Calculated with PBE in Quantum ESPRESSO: maximum atomic spin moment, lattice parameter a and formation energy for 8 crystals of space group P-4m2 that contain cobalt.

```
crystal	max. spin moment of an atom (μB)	a (Å)	formation energy (eV/atom)
MnCoNi3Pd3	3.798	3.729	-0.06
MnCo4Ni3	2.981	3.554	0.01
Fe2Co3Cu3	2.752	3.620	0.10
La2MnCoSi2	1.020	4.098	-0.57
Hf2CoPt3Si4	0.635	3.900	-0.72
HfCoNi	0.565	4.870	-0.40
Hf2CoNi3Si4	0.478	3.743	-0.74
TiNb3Co8	0.456	4.743	-0.17
```

A larger lattice parameter a generally goes with a smaller maximum atomic spin moment here, though not in every case. La2MnCoSi2 and Hf2CoNi3Si4 go against this: La2MnCoSi2 has the larger lattice parameter a (4.098 Å against 3.743 Å) but the larger maximum atomic spin moment (1.020 μB against 0.478 μB). Of all entries, HfCoNi has the largest lattice parameter a, 4.870 Å, and MnCo4Ni3 the smallest lattice parameter a, 3.554 Å. MnCoNi3Pd3 and Hf2CoNi3Si4 differ little in lattice parameter a, 3.729 Å against 3.743 Å, yet clearly in maximum atomic spin moment, 3.798 μB against 0.478 μB.